Calculated values: band gap and formation energy of crystals that contain tin

The following table gives calculated band gap and formation energy for 17 crystals that contain tin. The calculations used PBE as implemented in Quantum ESPRESSO 7.5. Mean atomic masses in the table follow from the formulas and are not outputs of the calculations.

```json
[
  {"crystal": "Si3SnO8", "structure": "Cmmm", "band gap (eV)": 3.10, "mean atomic mass (u)": 27.58, "formation energy (eV/atom)": -2.24},
  {"crystal": "Si3GeSn2N8", "structure": "C2", "band gap (eV)": 1.72, "mean atomic mass (u)": 36.17, "formation energy (eV/atom)": -0.35},
  {"crystal": "Zr2SiSnO8", "structure": "I-4m2", "band gap (eV)": 3.40, "mean atomic mass (u)": 38.10, "formation energy (eV/atom)": -2.64},
  {"crystal": "Si5Ge5Sn2C2", "structure": "R3m", "band gap (eV)": 0.00, "mean atomic mass (u)": 54.64, "formation energy (eV/atom)": 0.36},
  {"crystal": "Hf3SnO8", "structure": "Pmm2", "band gap (eV)": 2.64, "mean atomic mass (u)": 65.18, "formation energy (eV/atom)": -2.98},
  {"crystal": "LaTaSn2O6", "structure": "C2/m", "band gap (eV)": 1.67, "mean atomic mass (u)": 65.33, "formation energy (eV/atom)": -2.27},
  {"crystal": "Ti2SnPb3O9", "structure": "P4/mmm", "band gap (eV)": 1.81, "mean atomic mass (u)": 65.34, "formation energy (eV/atom)": -1.96},
  {"crystal": "Sn2SeS3", "structure": "R-3m", "band gap (eV)": 0.74, "mean atomic mass (u)": 68.76, "formation energy (eV/atom)": -0.36},
  {"crystal": "Mn2FeSn", "structure": "Ama2", "band gap (eV)": 0.00, "mean atomic mass (u)": 71.11, "formation energy (eV/atom)": 0.11},
  {"crystal": "Cu2AgSn", "structure": "F-43m", "band gap (eV)": 0.00, "mean atomic mass (u)": 88.42, "formation energy (eV/atom)": 0.13},
  {"crystal": "Ge3Sn7C2", "structure": "P3m1", "band gap (eV)": 0.00, "mean atomic mass (u)": 89.41, "formation energy (eV/atom)": 0.51},
  {"crystal": "Nb3Sn", "structure": "Cu3Au type", "band gap (eV)": 0.00, "mean atomic mass (u)": 99.36, "formation energy (eV/atom)": -0.08},
  {"crystal": "CuPdSn2", "structure": "Pnnm", "band gap (eV)": 0.00, "mean atomic mass (u)": 101.85, "formation energy (eV/atom)": -0.27},
  {"crystal": "SnPTe3", "structure": "P2_1/c", "band gap (eV)": 0.47, "mean atomic mass (u)": 106.50, "formation energy (eV/atom)": -0.02},
  {"crystal": "Sn2Pb5Se2S5", "structure": "R3m", "band gap (eV)": 0.16, "mean atomic mass (u)": 113.69, "formation energy (eV/atom)": -0.52},
  {"crystal": "SnPb2Se2S", "structure": "P3m1", "band gap (eV)": 0.19, "mean atomic mass (u)": 120.52, "formation energy (eV/atom)": -0.51},
  {"crystal": "AuSnTeSe", "structure": "R3m", "band gap (eV)": 0.00, "mean atomic mass (u)": 130.56, "formation energy (eV/atom)": -0.15}
]
```

In most pairs of crystals, the one whose band gap is larger has the lower formation energy. Take Si3GeSn2N8 and Sn2Pb5Se2S5. The band gap of Si3GeSn2N8 is larger, 1.72 eV against 0.16 eV, but its formation energy, -0.35 eV/atom, is higher than that of Sn2Pb5Se2S5, -0.52 eV/atom.

As is common for PBE, the calculated band gaps tend to fall below the measured ones.